Here are 11 crystals of four elements, each with its effective electron mass and band gap. The numbers come from calculations with PBEsol+SOC, run in GPAW. The geometries used here were relaxed in advance with PBEsol.

```
crystal,structure,electron mass (mₑ),band gap (eV)
MgScSe2I,I-4m2,0.6,1.619
CsRbPdCl6,F-43m,0.8,1.292
Mg2ZnCdTe4,P-4m2,0.1,1.145
CsKMgSe2,P-4m2,0.3,1.419
Al3GaAs2P2,Pm,0.2,1.148
CsKIBr,P4mm,0.4,3.657
Li3NbTe3S,R3m,1.4,1.324
Sc2AlInN4,I-4m2,0.5,1.331
Li3VTe3S,R3m,1.6,0.608
CsKMgTe2,P-4m2,0.2,1.075
CsKMgS2,P-4m2,0.4,1.983
```

The effective electron mass spans a range from 0.1 mₑ for Mg2ZnCdTe4 to 1.6 mₑ for Li3VTe3S. The effective electron mass and the band gap do not follow each other in any obvious way. Crystals that contain sulfur number 3 here. They have a mean effective electron mass of 1.1 mₑ, while the others have one of 0.4 mₑ.